Calculated density and volume per atom of crystals that contain nitrogen

Below are 14 crystals that contain nitrogen with their density and volume per atom. The values come from PET-OMat-S calculations in UPET. The mean atomic mass needs no calculation beyond the formula itself.

```
crystal    structure  density (g/cm³)  volume per atom (Å³)  mean atomic mass (u)
Al4PN3          P3m1             2.97                 12.63                    23
Sc2AlGaN4        P-1             4.83                 10.43                    30
Y2Sc3N5         C2/m             4.94                 12.85                    38
AlInAsN         Pmm2             5.10                 18.78                    58
YSc2InN4        Cmmm             5.70                 12.74                    44
Cd3BiAs2N      P-6m2             6.17                 27.29                   101
CrN         P6_3/mmc             6.77                  8.10                    33
TiNb2CN2        I4mm             7.02                 10.80                    46
YNbN2       P6_3/mmc             7.07                 12.33                    52
TiNb2N3         Immm             7.22                 10.57                    46
ZrNbN2         P-3m1             7.41                 11.89                    53
ZrHf2BCN          Pm            10.43                 12.87                    81
Hf2Mo2N3         R3m            11.38                 12.31                    84
TaMoN2      P6_3/mmc            12.06                 10.50                    76
```

TaMoN2 has the highest density in the table (12.06 g/cm³) and Al4PN3 the lowest (2.97 g/cm³). On the whole, the density is higher where the mean atomic mass is higher. The tendency does not hold for Cd3BiAs2N and ZrNbN2. Although Cd3BiAs2N has the higher mean atomic mass of the two (101 u, 53 u), its density of 6.17 g/cm³ is lower than the 7.41 g/cm³ of ZrNbN2. Cd3BiAs2N has heavier atoms than ZrNbN2, yet it is less dense. The reason is the volume per atom, which is 27.29 Å³ for Cd3BiAs2N and only 11.89 Å³ for ZrNbN2.

Whether each of these crystals can be made is not something such calculations reveal, and some are known only on paper.